Calculation record: mean nearest-neighbour distance and elastic constant C11 of crystals of three elements

The table lists the calculated mean nearest-neighbour distance and elastic constant C11 of 12 crystals of three elements. All values were obtained with SevenNet-0 in SevenNet.

\begin{tabular}{lrrr}
\hline
crystal & structure & mean nearest-neighbour distance (Å) & C11 (GPa) \\
\hline
Sc2BN3 & P-3m1 & 2.03 & 38.1 \\
NiAu2Sn3 & R-3c & 2.73 & 91.1 \\
ZrTaCl6 & Fm-3m & 2.45 & 97.1 \\
RbCdF3 & cubic perovskite & 2.44 & 98.9 \\
NbVZn6 & P4/mmm & 2.72 & 150.9 \\
La5YO9 & P3m1 & 2.40 & 176.7 \\
Mn2CdO4 & I4\_1/a & 2.01 & 181.5 \\
RbTaN2 & R-3m & 2.34 & 276.4 \\
AlInO3 & R-3 & 1.95 & 306.5 \\
NiAs2O6 & P-31m & 1.89 & 316.0 \\
Y2Si2O7 & Fd-3m & 1.91 & 362.1 \\
TaVN2 & P-6m2 & 2.16 & 569.8 \\
\hline
\end{tabular}

The elastic constant C11 is highest for TaVN2, at 569.8 GPa, and lowest for Sc2BN3, at 38.1 GPa. Crystals with a higher elastic constant C11 tend to have a smaller mean nearest-neighbour distance. NbVZn6 and Sc2BN3 depart from this tendency. The elastic constant C11 of NbVZn6 is higher (150.9 GPa against 38.1 GPa), but its mean nearest-neighbour distance is larger (2.72 Å against 2.03 Å).